Calculations with PET-OMat-S in UPET gave the substitution energy, change in volume per atom and distance to the site's neighbours listed here. The table holds 12 scandium-doped crystals.

```
crystal    crystal structure                                                               defect  substitution energy (eV)  change in volume (%)  mean distance to neighbours (Å)
Ge3N4                  Fd-3m                                           Sc-doped, cell of 28 atoms                    -1.576                 2.378                           2.1412
NbN                  WC type                                           Sc-doped, cell of 36 atoms                    -0.868                 0.136                           2.2757
ZrHfN2                   P-1                                           Sc-doped, cell of 32 atoms                    -0.639                -0.370                           2.2742
Zr2Hf3N5                R-3m                                           Sc-doped, cell of 30 atoms                    -0.617                -0.374                           2.2713
Zr3TiN4                 R-3m                                           Sc-doped, cell of 32 atoms                    -0.564                -0.399                           2.2578
TiTaNb2C4               P2/m                                           Sc-doped, cell of 32 atoms                    -0.283                 0.409                           2.2604
HfCo               CsCl type                                           Sc-doped, cell of 32 atoms                    -0.100                -0.092                           2.7721
HfSi2                   Cmcm                                           Sc-doped, cell of 30 atoms                    -0.076                 0.158                           2.7955
ZrFe2               I4_1/amd  Sc-doped, −1.5% biaxial strain in the (001) plane, cell of 24 atoms                    -0.054                -0.147                           2.8996
YCu4Au                 F-43m                                           Sc-doped, cell of 24 atoms                     0.160                -1.543                           2.9294
ZrGa3                 I4/mmm                                           Sc-doped, cell of 36 atoms                     0.202                 0.026                           2.9347
HfNbAlC                P-3m1                                           Sc-doped, cell of 32 atoms                     0.436                 0.232                           2.2814
```

The highest substitution energy in the table belongs to Sc-doped HfNbAlC. The lowest belongs to Sc-doped Ge3N4. Sort the crystals by distance to the site's neighbours. The substitution energy then mostly rises along the list. So a larger distance to the site's neighbours tends to go with a higher substitution energy. The tendency does not hold for Sc-doped NbN and Sc-doped Zr3TiN4. The distance to the site's neighbours is 2.2757 Å for Sc-doped NbN and 2.2578 Å for Sc-doped Zr3TiN4. The substitution energy is -0.868 eV for Sc-doped NbN and -0.564 eV for Sc-doped Zr3TiN4, so lower for Sc-doped NbN. Compare also Sc-doped ZrFe2 with Sc-doped HfNbAlC. The distance to the site's neighbours is larger for Sc-doped ZrFe2 (2.8996 Å) than for Sc-doped HfNbAlC (2.2814 Å). The substitution energy of Sc-doped ZrFe2 (-0.054 eV) is nevertheless lower than that of Sc-doped HfNbAlC (0.436 eV). Sc-doped Zr3TiN4 and Sc-doped HfNbAlC have nearly the same distance to the site's neighbours: 2.2578 Å and 2.2814 Å. Their substitution energy differs clearly: -0.564 eV against 0.436 eV. For the 5 crystals that contain nitrogen, the mean substitution energy comes to -0.853 eV. For all other crystals, it comes to 0.041 eV.